For 8 crystals of space group Pmc2_1 that contain nitrogen, the table gives density and lattice parameter c. The values come from PET-OMAD-S+D3(BJ) calculations that I run in UPET. The mean atomic mass is taken from the formula, not from the calculations.

```
crystal  mean atomic mass (u)  density (g/cm³)  c (Å)
GaInN2                     53             6.75  5.425
Ga3InN4                    48             6.52  5.290
YGaN2                      47             5.56  5.135
InAlN2                     42             5.62  5.349
Ga3AlN4                    37             5.53  5.113
ScGaN2                     36             4.79  5.033
GaAlN2                     31             4.82  5.068
AlBN2                      16             3.44  4.532
```

On the whole, the lattice parameter c rises with the density: where the density is higher, the lattice parameter c tends to be larger too. Compare Ga3InN4 with InAlN2. The density is 6.52 g/cm³ for Ga3InN4 and 5.62 g/cm³ for InAlN2. The lattice parameter c is 5.290 Å and 5.349 Å. So Ga3InN4 has the higher density and yet the smaller lattice parameter c. Of all the crystals here, GaInN2 comes out with the largest lattice parameter c (5.425 Å), while AlBN2 has the smallest (4.532 Å).